For 11 crystals that contain sodium, the table shows basal-plane thermal expansion coefficient at 300 K and maximum zone-centre phonon frequency without LO shift. These are results of PBEsol calculations run in VASP.

| crystal | structure | basal-plane thermal expansion coefficient at 300 K (×10⁻⁶/K) | max. phonon at Γ, no LO shift (cm⁻¹) |
|---|---|---|---|
| KNaTe | P4/nmm | 39.38 | 185.17 |
| NaMgAs | P4/nmm | 27.08 | 310.19 |
| NaZnAs | P4/nmm | 20.92 | 225.60 |
| NaSrP | P-62m | 18.54 | 248.12 |
| NaTiS2 | R-3m | 17.48 | 396.84 |
| NaSnAs | P6_3mc | 13.83 | 221.24 |
| NaScS2 | R-3m | 13.21 | 340.07 |
| NaScO2 | R-3m | 10.34 | 527.70 |
| NaNbSe2 | P6_3/mmc | 9.31 | 314.76 |
| NaNbS2 | P6_3/mmc | 8.18 | 419.63 |
| NaCoO2 | R-3m | 7.08 | 576.66 |

As a rule, though with exceptions, a crystal with a higher maximum zone-centre phonon frequency without LO shift here has a smaller basal-plane thermal expansion coefficient at 300 K. Not every pair follows the tendency. NaMgAs has a higher maximum zone-centre phonon frequency without LO shift than NaSnAs (310.19 cm⁻¹ and 221.24 cm⁻¹), but its basal-plane thermal expansion coefficient at 300 K is larger (27.08 ×10⁻⁶/K and 13.83 ×10⁻⁶/K). Of the crystals listed, KNaTe has the largest basal-plane thermal expansion coefficient at 300 K (39.38 ×10⁻⁶/K). The smallest belongs to NaCoO2 (7.08 ×10⁻⁶/K).